### Change in volume per atom and maximum gap near the Fermi level of point defects in crystals that contain hafnium: calculated values

We calculated the change in volume per atom and maximum gap near the Fermi level of 14 point defects in crystals that contain hafnium with PBE+D3(BJ), using the unnamed code, and collected the results in the table below.

| crystal | crystal structure | defect | change in volume (%) | max. gap near the Fermi level (eV) |
|---|---|---|---|---|
| HfSnSe2S2 | P3m1 | I-doped, cell of 24 atoms | 2.748 | 0.49 |
| Hf3TiSe3S5 | P3m1 | Bi-doped, cell of 48 atoms | 2.465 | 0.29 |
| HfSnS4 | P-3m1 | 25% Sb | 1.322 | 0.45 |
| ZrHfBr8 | P2 | Te-doped, cell of 40 atoms | 0.612 | 1.24 |
| HfTiCl8 | P2 | Se-doped, cell of 30 atoms | 0.143 | 0.90 |
| HfNCl | R-3m | O-doped, +1.6% biaxial strain in the (0001) plane, cell of 24 atoms | -0.214 | 2.31 |
| HfSeS | Cm | 5.56% Sb | -0.289 | 0.21 |
| ZrHfSe2S2 | P3m1 | 11.1% In, +2.4% biaxial strain in the (0001) plane | -0.305 | 0.50 |
| Hf2SeS3 | P3m1 | Cl-doped, cell of 24 atoms | -0.370 | 0.53 |
| ZrHfS4 | P-3m1 | Nb-doped, cell of 54 atoms | -1.043 | 0.47 |
| ZrHf3Se3S5 | Cm | Sc-doped, cell of 24 atoms | -1.149 | 0.23 |
| HfSe2 | CdI2 type | P-doped, cell of 27 atoms | -1.979 | 0.20 |
| Hf2Sn2Se3S5 | Cm | P-doped, cell of 24 atoms | -2.186 | 0.34 |
| HfS2 | CdI2 type | N-doped, cell of 27 atoms | -2.441 | 0.98 |

No clear relation between the change in volume per atom and the maximum gap near the Fermi level was found in this table. A mean maximum gap near the Fermi level of 0.45 eV was found for the 10 crystals that contain sulfur, and one of 1.16 eV for the rest. The calculations placed O-doped HfNCl at the top of the range in maximum gap near the Fermi level, with 2.31 eV, and P-doped HfSe2 at the bottom, with 0.20 eV.